Calculated ionisation energy, band gap and surface energy for films that contain strontium

The table lists the ionisation energy, band gap and surface energy of 17 films that contain strontium, calculated with r2SCAN in the unnamed plane-wave code.

\begin{tabular}{lrrrrr}
\hline
crystal & crystal structure & film & ionisation energy (eV) & band gap (eV) & surface energy (J/m²) \\
\hline
Sr2Ca2BiSbO(100) & I4mm & 9.5 Å & 2.7 & 0.3 & 0.9 \\
Sr2ZnCu2S2O2(100) & I4/mmm & 6.0 Å & 3.8 & 0.7 & 0.9 \\
SrCaZn4P4(010) & C2/m & 6.0 Å & 4.2 & 1.1 & 0.8 \\
Sr5TeSe4(100) & I4/m & 14.9 Å & 4.6 & 2.4 & 0.5 \\
Sr2MgB2O6(100) & C2/m & 11.8 Å & 4.6 & 3.9 & 1.1 \\
BaSrZn2S2O2(010) & Amm2 & 7.7 Å & 4.8 & 2.5 & 0.8 \\
SrS3(100) & Aea2 & 6.7 Å & 4.9 & 1.5 & 0.3 \\
SrZnO2(010) & Pnma & 6.6 Å & 5.0 & 2.1 & 1.1 \\
SrCoGe2O6(001) & C2/c & 5.3 Å & 5.1 & 1.5 & 1.1 \\
Sr2GaSbO6(100) & I4/m & 5.5 Å & 5.4 & 2.5 & 1.1 \\
RbSrCO3F(11-20) & P-6m2 & 13.2 Å & 5.6 & 4.3 & 0.5 \\
Sr2ZrSnO6(100) & P4/mbm & 5.8 Å & 5.7 & 3.4 & 1.2 \\
SrN6(010) & Fddd & 8.6 Å & 5.7 & 3.9 & 0.4 \\
Sr2ScBiO6(11-20) & R-3 & 8.7 Å & 6.1 & 1.5 & 1.2 \\
Sr2HfSnO6(100) & I4/m & 8.7 Å & 6.2 & 3.1 & 1.4 \\
Sr2ZrTiO6(100) & I4/m & 8.5 Å & 6.3 & 3.4 & 1.2 \\
SrCl2(110) & fluorite & 12.2 Å & 6.4 & 5.3 & 0.3 \\
\hline
\end{tabular}

SrCl2(110) had the highest ionisation energy in the table (6.4 eV), and Sr2Ca2BiSbO(100) had the lowest ionisation energy (2.7 eV). As a tendency, the band gap was larger for crystals with a higher ionisation energy. Sr2ScBiO6(11-20) was an exception when compared with Sr2MgB2O6(100). Its ionisation energy was higher, 6.1 eV against 4.6 eV, and yet its band gap was smaller, 1.5 eV against 3.9 eV. Averaged over the 4 crystals that contain zinc, the ionisation energy was 4.5 eV. For the remaining crystals the mean was 5.3 eV.